This table brings together 12 crystals that contain selenium and their elastic constant C12 and elastic constant C11. The numbers come from SevenNet-l3i5+D3(BJ) calculations run in SevenNet.

| crystal | structure | C12 (GPa) | C11 (GPa) |
|---|---|---|---|
| WMoSe2S2 | P-6m2 | 77.01 | 172 |
| Sn4SeS7 | P3m1 | 39.92 | 109 |
| ZrSe2 | CdI2 type | 29.23 | 95 |
| Al2Cd2Se5 | P-3m1 | 38.09 | 76 |
| Zn2Cd2TeSe2S | R3m | 41.85 | 74 |
| Ga3InSe4 | P3m1 | 34.29 | 73 |
| In2SeS | R3m | 34.86 | 68 |
| BiSbTeSe2 | R-3m | 27.49 | 65 |
| GaInSe2 | P-6m2 | 32.00 | 65 |
| Ga4TeSe3 | P3m1 | 28.03 | 63 |
| CdSe | zinc blende | 44.57 | 58 |
| HgSe | zinc blende | 44.38 | 56 |

Of all the crystals in the table, WMoSe2S2 has the highest elastic constant C11 at 172 GPa, while HgSe has the lowest elastic constant C11 at 56 GPa. The elastic constant C12 does not follow the elastic constant C11 in any obvious way across this set of crystals. Taking the 4 crystals that contain sulfur on their own, their elastic constant C11 averages 106 GPa. For the remaining crystals the mean is 69 GPa. Not all of these crystals are known to be makeable. Calculations like these cannot show that, and some of the crystals exist only on paper.